Calculated band gap, effective electron mass, longitudinal speed of sound and mean nearest-neighbour distance of crystals that contain tin

Listed below are 6 crystals that contain tin with their band gap, effective electron mass, longitudinal speed of sound and mean nearest-neighbour distance, calculated in the unnamed plane-wave code at the r2SCAN level.

```
crystal,structure,band gap (eV),electron mass (mₑ),longitudinal speed of sound (km/s),mean nearest-neighbour distance (Å)
Ge3Sn3N8,Imm2,0.93,0.1,7.28,1.9929
SiGe2Sn3N8,Cm,1.13,0.2,7.58,1.9592
BaSnO3,cubic perovskite,1.56,0.2,6.42,2.2367
Si2GeSn3N8,Cm,1.60,0.2,7.74,1.9115
Si3Sn3N8,Imm2,1.99,0.3,8.00,1.8980
Si4SnC5,P3m1,1.06,0.4,9.96,1.9008
```

Crystals with a higher longitudinal speed of sound tend to have a smaller mean nearest-neighbour distance. Si4SnC5 and Si3Sn3N8 depart from this tendency. The longitudinal speed of sound of Si4SnC5 is higher (9.96 km/s against 8.00 km/s), but its mean nearest-neighbour distance is larger (1.9008 Å against 1.8980 Å).